Calculated with PET-OMat-S in UPET, the density, elastic constant C44, maximum zone-centre phonon frequency without LO shift and bulk modulus of 16 crystals of three elements are collected in the table below.

```
crystal,structure,density (g/cm³),C44 (GPa),"max. phonon at Γ, no LO shift (cm⁻¹)",bulk modulus (GPa)
NbAlC2,P4/mmm,5.556,148.3,602.9,242.2
NiRhRu,P3m1,11.156,107.5,249.3,239.0
ZrCrN2,P4/mmm,6.520,101.2,527.2,201.6
TiV3W8,P-4m2,13.643,88.6,303.9,211.0
Mg2WB6,P6/mmm,5.921,84.8,849.1,192.9
HfNi4Sn,F-43m,10.778,77.2,350.1,163.4
Ta2MnFe,P4/mmm,13.689,76.7,254.2,214.8
Mn2ReSn,Heusler,12.275,64.7,239.7,226.0
Hf2Ti2N3,R3m,9.722,64.4,593.1,201.8
BaZrNi10,P6/mmm,8.165,61.1,341.7,138.6
MgCo4S6,R-3,4.834,56.9,420.9,115.8
HfCrN2,P3m1,8.412,46.7,573.5,130.9
HfAgGe,I4/mmm,10.812,43.4,202.4,114.3
Hf5GeN8,R-3m,9.905,42.5,807.9,203.2
LaOs3Pb2,P6/mmm,14.556,37.5,188.4,139.5
Ag3PTe4,I-42m,5.734,17.6,274.9,40.4
```

As the maximum zone-centre phonon frequency without LO shift increases, the density mostly decreases. Compare Hf5GeN8 with Ag3PTe4: the maximum zone-centre phonon frequency without LO shift is 807.9 cm⁻¹ against 274.9 cm⁻¹, while the density is 9.905 g/cm³ against 5.734 g/cm³, so Hf5GeN8 has the higher density despite the higher maximum zone-centre phonon frequency without LO shift.

The maximum zone-centre phonon frequency without LO shift barely differs between NbAlC2 (602.9 cm⁻¹) and Hf2Ti2N3 (593.1 cm⁻¹), while the density does: 5.556 g/cm³ against 9.722 g/cm³. The density ranges from 4.834 g/cm³ for MgCo4S6 to 14.556 g/cm³ for LaOs3Pb2.